Calculated values of c-axis Drude plasma energy and density of states near the Fermi level for crystals of space group P4/mmm

Calculations with PBE, performed in GPAW 26.7.0, yield the c-axis Drude plasma energy and density of states near the Fermi level of the 11 crystals of space group P4/mmm listed below.

| crystal | c-axis Drude plasma energy (eV) | DOS within 0.2 eV of the Fermi level (states/eV per atom) |
|---|---|---|
| NiIr | 6.7 | 1.274 |
| Ti2AlCu | 3.1 | 1.032 |
| IrRu | 9.6 | 0.940 |
| TiTaAg2 | 4.1 | 0.931 |
| AuPt | 6.2 | 0.798 |
| FePd | 6.3 | 0.688 |
| TiNbAl2 | 5.0 | 0.675 |
| FePt | 6.0 | 0.662 |
| AlCuMo2 | 4.6 | 0.503 |
| ZrVC2 | 5.3 | 0.494 |
| AlCuPt2 | 4.9 | 0.197 |

No systematic dependence of the c-axis Drude plasma energy on the density of states near the Fermi level can be discerned among the crystals listed. Of the crystals listed, 3 contain titanium. Their mean c-axis Drude plasma energy is 4.1 eV, while that of the others is 6.2 eV. Of all crystals listed, IrRu has the highest c-axis Drude plasma energy (9.6 eV) and Ti2AlCu the lowest (3.1 eV).